# Point defects in crystals that contain tellurium compared by maximum shift of a host atom, defect formation energy and outward shift of the neighbours

The table below gathers 9 point defects in crystals that contain tellurium and gives their maximum shift of a host atom, defect formation energy and outward shift of the neighbours, all calculated with MACE-MPA-0 in MACE.

<table>
<tr><th>crystal</th><th>crystal structure</th><th>defect</th><th>max. shift of a host atom (Å)</th><th>defect formation energy (eV)</th><th>mean outward shift of neighbours (Å)</th></tr>
<tr><td>SnBiSbTe4</td><td>–</td><td>Bi-on-Sb antisite, sheet, cell of 28 atoms</td><td>0.1</td><td>-0.297</td><td>0.055</td></tr>
<tr><td>Cd2TeSe</td><td>P-4m2</td><td>Se-on-Te antisite, cell of 32 atoms</td><td>0.1</td><td>-0.311</td><td>-0.127</td></tr>
<tr><td>GeSb2Te3Se</td><td>–</td><td>Se-on-Sb antisite (site 1 of 2), sheet, cell of 28 atoms</td><td>0.1</td><td>1.049</td><td>0.076</td></tr>
<tr><td>Mg6Te2SeS3</td><td>Pmm2</td><td>Mg vacancy (site 5 of 6), cell of 23 atoms</td><td>0.2</td><td>4.464</td><td>0.196</td></tr>
<tr><td>Ba2YInTe5</td><td>Cmc2_1</td><td>Te-on-In antisite, cell of 36 atoms</td><td>0.2</td><td>1.631</td><td>0.137</td></tr>
<tr><td>ZnCd4Te3S2</td><td>R3m</td><td>S-on-Te antisite (next to 3 Cd and 1 Zn), cell of 30 atoms</td><td>0.3</td><td>-0.497</td><td>-0.234</td></tr>
<tr><td>BaAl4PbTe8</td><td>P422</td><td>Al vacancy (site 1 of 2), cell of 27 atoms</td><td>0.4</td><td>2.806</td><td>0.181</td></tr>
<tr><td>Ga7Te10</td><td>R32</td><td>Ga vacancy (site 3 of 3), cell of 33 atoms</td><td>1.5</td><td>0.726</td><td>-0.149</td></tr>
<tr><td>MgZnTe2</td><td>P3m1</td><td>Te vacancy (next to 4 Zn), cell of 31 atoms</td><td>1.7</td><td>2.958</td><td>0.043</td></tr>
</table>

- In most cases, the crystals with the higher defect formation energy are also the ones with the larger outward shift of the neighbours.
- Not every crystal follows suit. Although the Te vacancy in MgZnTe2 exceeds the Se-on-Sb antisite in GeSb2Te3Se in defect formation energy, with 2.958 eV against 1.049 eV, its outward shift of the neighbours of 0.043 Å is smaller than that of the Se-on-Sb antisite in GeSb2Te3Se, which is 0.076 Å.
- The highest defect formation energy in the table belongs to the Mg vacancy in Mg6Te2SeS3, at 4.464 eV, while the S-on-Te antisite in ZnCd4Te3S2 sits at the other end with -0.497 eV.

These are neutral defects, and their energies are measured against the pure elements with which atoms are exchanged.